**Values of lattice parameter a and density in crystals of space group P-3m1 that contain phosphorus**

Calculated lattice parameter a and density (method SevenNet-0, code SevenNet 0.13.0) are tabulated for 12 crystals of space group P-3m1 that contain phosphorus.

```
crystal	a (Å)	density (g/cm³)
BaMg2P2	4.4002	3.2
SrZn2P2	4.1187	4.4
CaCd2P2	4.3199	4.7
MgCd2P2	4.1763	4.9
SrCd2P2	4.3995	5.1
BaCd2P2	4.4714	5.4
Nb4BP2C	3.3566	6.7
AlMo4P2C	3.1516	7.1
Mo4BP2C	3.2242	7.6
GaMo4P2C	3.1508	7.7
TaNb2P3	3.5120	7.8
HfCu2P2	3.7927	7.9
```

- The lattice parameter a ranges from 3.1508 Å for GaMo4P2C to 4.4714 Å for BaCd2P2.
- Crystals with a larger lattice parameter a tend to have a lower density.
- BaCd2P2 has a larger lattice parameter a than SrZn2P2, 4.4714 Å against 4.1187 Å, but a higher density, 5.4 g/cm³ against 4.4 g/cm³. This runs against the trend.
- A similar lattice parameter a does not imply a similar density: BaMg2P2 has 4.4002 Å and 3.2 g/cm³, SrCd2P2 has 4.3995 Å and 5.1 g/cm³.
- The 4 crystals that contain carbon have a mean lattice parameter a of 3.2208 Å. For the others, the mean is 4.1488 Å.
- Within one group, the lattice parameter a rises with each heavier member of the series MgCd2P2 4.1763 Å, CaCd2P2 4.3199 Å, SrCd2P2 4.3995 Å, BaCd2P2 4.4714 Å.